# Lattice parameter a, lattice parameter b and minimum direct gap across crystals of space group Pna2_1 that contain nitrogen

For 6 crystals of space group Pna2_1 that contain nitrogen I calculated the lattice parameter a, lattice parameter b and minimum direct gap with PBE, using Quantum ESPRESSO. The results are in the table below.

| crystal | a (Å) | b (Å) | minimum direct gap (eV) |
|---|---|---|---|
| ScInN2 | 6.1669 | 7.105 | 2.1 |
| ScGaN2 | 5.8550 | 6.829 | 3.3 |
| ScAlN2 | 5.7852 | 6.787 | 3.1 |
| MgSiN2 | 5.3130 | 6.501 | 4.4 |
| MnSiN2 | 5.2343 | 6.427 | 1.7 |
| ScBN2 | 5.0030 | 6.410 | 1.9 |

Of all entries, ScInN2 has the largest lattice parameter a, at 6.1669 Å, and ScBN2 has the smallest, at 5.0030 Å. I checked the order: by lattice parameter b and by lattice parameter a, every crystal lands in the same place. In the series ScBN2 5.0030 Å, ScAlN2 5.7852 Å, ScGaN2 5.8550 Å, ScInN2 6.1669 Å, only one element changes, moving down its group, and the lattice parameter a goes up every time.